For 8 copper-doped crystals that contain oxygen we calculated the substitution energy and maximum atomic spin moment with PBE, using VASP. The results are collected in the table below.

```
crystal    crystal structure                                                              defect  substitution energy (eV)  max. spin moment of an atom (μB)
NiO                     R-3m                                          Cu-doped, cell of 28 atoms                     0.620                              1.35
AlInCdO4                Imma                                          Cu-doped, cell of 28 atoms                     1.877                              0.58
HfAl2CdO6              P-3m1                                          Cu-doped, cell of 40 atoms                     2.027                              0.65
Mg4ZnO5                 R-3m                                          Cu-doped, cell of 40 atoms                     2.071                              0.60
Mg5ZnO6                 P2/m                                          Cu-doped, cell of 48 atoms                     2.122                              0.59
MgZnO2                  R-3m  Cu-doped, +1% biaxial strain in the (0001) plane, cell of 28 atoms                     2.166                              0.59
ZnCdO2                  P3m1                                          Cu-doped, cell of 32 atoms                     2.386                              0.57
MgZn2CdO4                 Cm                                          Cu-doped, cell of 32 atoms                     2.413                              0.57
```

The table shows an inverse tendency between maximum atomic spin moment and substitution energy. A larger maximum atomic spin moment mostly comes with a lower substitution energy. A counterexample: Cu-doped Mg4ZnO5 (maximum atomic spin moment 0.60 μB, substitution energy 2.071 eV) and Cu-doped AlInCdO4 (maximum atomic spin moment 0.58 μB, substitution energy 1.877 eV). The maximum atomic spin moment of Cu-doped Mg4ZnO5 is larger, yet its substitution energy is higher. Averaged over the 5 crystals that contain zinc, the maximum atomic spin moment is 0.58 μB, compared with 0.86 μB for the remaining crystals.